Defect formation energy and gap between filled and empty levels for a set of tellurium interstitials

The table lists defect formation energy and gap between filled and empty levels for 11 tellurium interstitials, calculated with PBEsol in VASP.

| crystal | crystal structure | defect | defect formation energy (eV) | gap between filled and empty levels (eV) |
|---|---|---|---|---|
| Zn2BeHgTe4 | Pm | Te interstitial, cell of 33 atoms | 1.429 | 0.806 |
| NaSbTe2 | R-3m | Te interstitial, cell of 29 atoms | 1.631 | 0.577 |
| Cd5Te4Se | R3m | Te interstitial, cell of 31 atoms | 1.361 | 0.573 |
| ZnHgTeSe | R3m | Te interstitial, cell of 29 atoms | 1.897 | 0.427 |
| Zn3Cd3Te4Se2 | P3m1 | Te interstitial, cell of 37 atoms | 1.434 | 0.402 |
| Cd2TeS | R3m | Te interstitial, cell of 29 atoms | 1.560 | 0.374 |
| CdHg2Te2Se | P3m1 | Te interstitial, cell of 25 atoms | 1.220 | 0.338 |
| MnCdTe2 | Cm | Te interstitial, cell of 33 atoms | 1.111 | 0.270 |
| Ba2ZrTe2S2 | I4/mmm | Te interstitial, cell of 36 atoms | 1.180 | 0.068 |
| SrRuTeO6 | P312 | Te interstitial, cell of 28 atoms | 3.387 | 0.000 |
| Ge2SnTe2Se | P3m1 | Te interstitial, cell of 25 atoms | 2.653 | 0.000 |

No pattern connecting defect formation energy and gap between filled and empty levels emerges from this table.